### Formation energy, elastic constant C44 and elastic constant C12 of crystals of three elements

Table lists 13 crystals of three elements with formation energy, elastic constant C44 and elastic constant C12, calculated with PET-OMat-S in UPET.

| crystal | formation energy (eV/atom) | C44 (GPa) | C12 (GPa) |
|---|---|---|---|
| TiTaN2 (P-6) | -1.3505 | 149.4 | 176.9 |
| Ta2CoCu (P4/mmm) | 0.0042 | 90.9 | 158.1 |
| Co2Ni2Pt (R3m) | 0.0372 | 79.0 | 141.7 |
| MnNi4Ge3 (Im-3m) | -0.1496 | 54.8 | 132.4 |
| YIn2Ru3 (P6/mmm) | 0.0832 | 58.0 | 116.8 |
| LaGa2N3 (P-3m1) | -0.2655 | 49.3 | 106.8 |
| Fe2Co2Pt3 (I4mm) | -0.1123 | 96.7 | 99.4 |
| Ni2AuSn (P4/mmm) | -0.1064 | 70.6 | 94.9 |
| TaAl10Fe (P312) | -0.1268 | 75.0 | 60.0 |
| TbNiSb (half-Heusler) | -0.8997 | 50.9 | 43.2 |
| MnInGe (P4/nmm) | -0.0036 | 44.6 | 41.6 |
| Zn2HgS3 (I-4m2) | -0.5708 | 36.7 | 28.6 |
| Ba3NaP (P6_3/mmc) | -0.4703 | 1.4 | 7.1 |

Where the elastic constant C44 is higher, the elastic constant C12 is mostly higher too. Fe2Co2Pt3 and MnNi4Ge3 go against the trend. Elastic constant C44: 96.7 GPa and 54.8 GPa. Elastic constant C12: 99.4 GPa and 132.4 GPa, so the elastic constant C12 of Fe2Co2Pt3 is lower. One more deviation concerns TaAl10Fe and LaGa2N3. Of the two, TaAl10Fe has the higher elastic constant C44, 75.0 GPa to 49.3 GPa. Its elastic constant C12 (60.0 GPa) is nevertheless lower than that of LaGa2N3 (106.8 GPa). Averaged over the 3 crystals that contain tantalum, the elastic constant C44 is 105.1 GPa. Over the rest it is 54.2 GPa. The highest elastic constant C44 belongs to TiTaN2 (149.4 GPa) and the lowest to Ba3NaP (1.4 GPa).